**Worked example on crystals of three elements: maximum lasting d-shell moment and band gap**

For this exercise, the maximum lasting d-shell moment and band gap of 7 crystals of three elements were calculated with PBEsol+DMFT, using w2dynamics, and collected in the table below. We took the crystal structures as previously relaxed with r2SCAN. DMFT describes the paramagnet at 600 K.

| crystal | max. lasting moment of a d shell (μB) | band gap (eV) |
|---|---|---|
| TiSnS4 (I-4) | 0.0 | 1.31 |
| FeCo4Ni4 (I4/mmm) | 2.2 | 0.00 |
| Nb2Cu3O8 (P-1) | 0.9 | 2.62 |
| Ni2BC (Amm2) | 0.1 | 0.00 |
| Mg3CuO4 (Pm-3m) | 0.9 | 3.22 |
| Ta2NiO6 (Cmmm) | 1.9 | 2.60 |
| Sc2TiN3 (P-3m1) | 0.1 | 0.00 |

For Nb2Cu3O8 and Ta2NiO6, the band gap hardly differed (2.62 eV against 2.60 eV), yet the maximum lasting d-shell moment was 0.9 μB for the first and 1.9 μB for the second. Sorting the crystals by band gap left their maximum lasting d-shell moment values in no recognisable order.